Maximum atomic spin moment and density of states near the Fermi level in point defects in crystals that contain titanium

Below are 6 point defects in crystals that contain titanium. For each, the maximum atomic spin moment and density of states near the Fermi level are given. The values come from r2SCAN calculations in the unnamed plane-wave code.

| crystal | crystal structure | defect | max. spin moment of an atom (μB) | DOS within 0.4 eV of the Fermi level (states/eV per atom) |
|---|---|---|---|---|
| Ti3Co7Mo3 | R3m | 14.3% Fe | 2.72 | 1.02 |
| TiCrC2 | R-3m | Fe-doped, cell of 28 atoms | 2.37 | 0.44 |
| TiAlCu2 | Heusler | V-doped, cell of 32 atoms | 2.11 | 0.43 |
| TiCrMo2B4 | Amm2 | N interstitial, cell of 25 atoms | 1.80 | 0.39 |
| Ti2NbVO8 | Cmm2 | O vacancy (site 2 of 4), cell of 23 atoms | 1.69 | 0.28 |
| TiTa2O6 | C2/m | 4.17% N | 0.90 | 0.32 |

The maximum atomic spin moment and the density of states near the Fermi level tend to rise together. A larger maximum atomic spin moment usually comes with a higher density of states near the Fermi level. Compare the O vacancy in Ti2NbVO8 and TiTa2O6 with 4.17% N. The maximum atomic spin moment of the O vacancy in Ti2NbVO8 is larger: 1.69 μB against 0.90 μB. But its density of states near the Fermi level is lower: 0.28 states/eV per atom against 0.32 states/eV per atom. The highest density of states near the Fermi level belongs to Ti3Co7Mo3 with 14.3% Fe, at 1.02 states/eV per atom. The lowest density of states near the Fermi level belongs to the O vacancy in Ti2NbVO8, at 0.28 states/eV per atom.